**Point defects in crystals that contain vanadium and their calculated change in volume per atom and density of states near the Fermi level**

For 10 point defects in crystals that contain vanadium, the change in volume per atom and density of states near the Fermi level given here were obtained from r2SCAN calculations carried out with VASP.

\begin{tabular}{lrrrr}
\hline
crystal & crystal structure & defect & change in volume (\%) & DOS within 0.4 eV of the Fermi level (states/eV per atom) \\
\hline
TaVWN3 & P-6 & 25\% Nb & 0.0 & 0.53 \\
Ti3VAl2C2 & P3m1 & 12.5\% N & -0.6 & 0.43 \\
V3Cr & Fm-3m & Zr-doped, cell of 32 atoms & 2.0 & 1.34 \\
ZrV2 & cubic Laves & Ti-doped, cell of 24 atoms & -1.1 & 1.87 \\
VCrWN3 & P3m1 & 8.33\% C & 0.1 & 0.58 \\
HfV2 & cubic Laves & Ta-doped, cell of 24 atoms & -0.9 & 2.00 \\
Hf2Ta2VC5 & R3m & 20\% N & -1.0 & 0.29 \\
Nb2VN3 & P-6m2 & 25\% Ta & 0.0 & 0.16 \\
TaV2 & cubic Laves & Mn-doped, cell of 24 atoms & -0.8 & 1.17 \\
ZrVC2 & R-3m & Ta-doped, cell of 28 atoms & 1.7 & 0.39 \\
\hline
\end{tabular}

The density of states near the Fermi level is highest for Ta-doped HfV2, at 2.00 states/eV per atom, and lowest for Nb2VN3 with 25% Ta, at 0.16 states/eV per atom. No consistent pattern links the density of states near the Fermi level to the change in volume per atom among the crystals listed. Taken separately, the 3 crystals that contain carbon average 0.37 states/eV per atom in density of states near the Fermi level, and the rest average 1.09 states/eV per atom.